Computed change in volume per atom, distance to the site's neighbours and substitution energy for point defects in crystals that contain molybdenum

Listed below are 11 point defects in crystals that contain molybdenum together with their change in volume per atom, distance to the site's neighbours and substitution energy. These values were obtained from PBE+D3(BJ) calculations in VASP.

| crystal | crystal structure | defect | change in volume (%) | mean distance to neighbours (Å) | substitution energy (eV) |
|---|---|---|---|---|---|
| TaMoSe4 | P-6m2 | S-doped, cell of 24 atoms | −0.714 | 2.4185 | −0.393 |
| WMo3Se2S6 | Cm | Ta-doped, cell of 24 atoms | 0.512 | 2.4720 | −0.377 |
| MoSeS | P-6m2 | Cl-doped, cell of 36 atoms | −0.537 | 2.4842 | 0.760 |
| W2Mo2SeS7 | P3m1 | Br-doped, cell of 48 atoms | 0.018 | 2.6222 | 1.065 |
| Mo2Se3S | P-6m2 | P-doped, cell of 36 atoms | −0.898 | 2.4405 | 1.537 |
| WMoS4 | P-6m2 | N-doped, cell of 24 atoms | −1.302 | 2.0135 | 1.666 |
| MoTeSe | P-3m1 | Bi-doped, cell of 24 atoms | 1.206 | 2.8358 | 1.865 |
| W3MoSe4S4 | Cm | Sb-doped, cell of 24 atoms | 1.054 | 2.7718 | 2.108 |
| Mo4Se5S3 | P3m1 | Sb-doped, cell of 36 atoms | 0.807 | 2.7342 | 2.213 |
| TiMoSe2S2 | P-6m2 | In-doped, cell of 24 atoms | 2.444 | 2.5858 | 3.793 |
| TaMoS4 | P-6m2 | Ga-doped, cell of 24 atoms | 2.206 | 2.4737 | 4.386 |

As a rule, though not without exceptions, the crystals with the higher substitution energy are also those with the larger change in volume per atom. The tendency is not followed by N-doped WMoS4 and Ta-doped WMo3Se2S6. Here N-doped WMoS4 has the higher substitution energy, 1.666 eV compared with −0.377 eV, while its change in volume per atom of −1.302 % is smaller than the value of 0.512 % for Ta-doped WMo3Se2S6. The largest change in volume per atom in the table belongs to In-doped TiMoSe2S2 (2.444 %). The smallest belongs to N-doped WMoS4 (−1.302 %).

Only neutral defects are considered here. Atoms added or removed are exchanged with the pure elements.